### The Poisson's ratio, elastic constant C12 and transverse speed of sound of crystals that contain germanium

The table below lists the Poisson's ratio, elastic constant C12 and transverse speed of sound of 16 crystals that contain germanium, all calculated with PET-MAD-S 1.6 in UPET 0.3.1.

```
crystal     structure  Poisson's ratio  C12 (GPa)  transverse speed of sound (km/s)
Si4GeC5          P3m1            0.172      101.6                             6.691
WGe2           I4/mmm            0.182      104.3                             3.375
LiHfGe         I4/mmm            0.203       85.6                             2.701
Ge2PbTe3        P-3m1            0.231       16.3                             2.043
Ge3C             P3m1            0.241       49.4                             3.255
SiGe            I-4m2            0.243       30.5                             3.489
Ge4SeS7           R3m            0.269       34.8                             2.765
Si3Ge2PbC2       P3m1            0.280       59.5                             2.905
GeSn        rock salt            0.284       13.8                             1.974
MoGeC2            R3m            0.295       84.8                             3.667
TaWGe            P3m1            0.323      105.4                             2.243
Ge3Sb4         P6_3/m            0.354       20.5                             1.373
ZrGe        rock salt            0.368       39.0                             2.237
IrWGe2        Heusler            0.380      158.8                             1.970
NbAuGeC           R3m            0.427       80.8                             1.476
Hf3Ge3N8           R3            0.428      115.0                             1.750
```

No crystal in the table has a Poisson's ratio above that of Hf3Ge3N8, which comes to 0.428, and none falls below that of Si4GeC5, at 0.172. Where the Poisson's ratio is higher, the transverse speed of sound is usually lower. The comparison of MoGeC2 with LiHfGe goes against the trend. With 0.295 to 0.203, MoGeC2 has the higher Poisson's ratio, but with 3.667 km/s to 2.701 km/s, its transverse speed of sound is the higher of the two. The same thing happens with Si3Ge2PbC2 and Ge2PbTe3, whose Poisson's ratios are 0.280 and 0.231 respectively. Despite the higher Poisson's ratio, Si3Ge2PbC2 ends up with a transverse speed of sound of 2.905 km/s, which is higher than the 2.043 km/s of Ge2PbTe3. A mean Poisson's ratio of 0.232 for the 3 crystals that contain silicon compares with 0.307 for all the others.